The table lists the density and band gap of 9 crystals that contain caesium. All values were calculated with PBEsol in GPAW 26.7.0.

```json
[
  {"crystal": "Cs3BiCl6 (Fm-3m)", "density (g/cm³)": 3.37, "band gap (eV)": 3.82},
  {"crystal": "CsBiF6 (R-3)", "density (g/cm³)": 4.98, "band gap (eV)": 3.30},
  {"crystal": "Cs2NaLaBr2Cl4 (P4/mmm)", "density (g/cm³)": 3.37, "band gap (eV)": 3.13},
  {"crystal": "CsLaS2 (R-3m)", "density (g/cm³)": 4.42, "band gap (eV)": 2.34},
  {"crystal": "CsRb3H4 (Pm-3m)", "density (g/cm³)": 3.00, "band gap (eV)": 2.23},
  {"crystal": "CsCdI2Br (Pmm2)", "density (g/cm³)": 5.13, "band gap (eV)": 1.17},
  {"crystal": "CsKSI3Br3 (R3m)", "density (g/cm³)": 4.32, "band gap (eV)": 0.64},
  {"crystal": "Cs2CrF6 (Fm-3m)", "density (g/cm³)": 4.09, "band gap (eV)": 0.00},
  {"crystal": "Cs2LiInI6 (P4/mmm)", "density (g/cm³)": 4.65, "band gap (eV)": 0.00}
]
```

The density is highest for CsCdI2Br (5.13 g/cm³) and lowest for CsRb3H4 (3.00 g/cm³). The band gap varies without a clear pattern as the density changes. Among the crystals, 3 contain iodine. On average, their density is 4.70 g/cm³. The remaining crystals average 3.87 g/cm³.